**Calculated mean nearest-neighbour distance and surface energy for a set of films with (10-10) faces**

SevenNet 0.13.0 calculations with SevenNet-0 give the mean nearest-neighbour distance and surface energy of the 9 films with (10-10) faces listed here.

\begin{tabular}{lrrrr}
\hline
crystal & crystal structure & film & mean nearest-neighbour distance (Å) & surface energy (J/m²) \\
\hline
HfN(10-10) & NiAs type & 13.5 Å & 2.242 & 1.952 \\
TiGaNi(10-10) & P-62m & 5.8 Å & 2.465 & 1.821 \\
Sc2GaN3(10-10) & P-3m1 & 5.4 Å & 1.960 & 1.733 \\
AlCo(10-10) & R-3m & 6.3 Å & 2.406 & 1.698 \\
FePd(10-10) & NiAs type & 7.0 Å & 2.559 & 1.476 \\
Mg3N2(10-10) & P6\_3/mmc & 12.0 Å & 2.074 & 1.105 \\
Ni3Sn(10-10) & P6\_3/mmc & 9.1 Å & 2.491 & 1.079 \\
RhPb(10-10) & P6/mmm & 6.5 Å & 2.746 & 1.062 \\
MgAl(10-10) & R-3m & 7.0 Å & 2.849 & 0.587 \\
\hline
\end{tabular}

Where the surface energy is higher, the mean nearest-neighbour distance is usually smaller. Compared with Mg3N2(10-10), TiGaNi(10-10) has a higher surface energy, 1.821 J/m² against 1.105 J/m², but a larger mean nearest-neighbour distance, 2.465 Å against 2.074 Å. HfN(10-10) has the highest surface energy (1.952 J/m²), MgAl(10-10) the lowest (0.587 J/m²).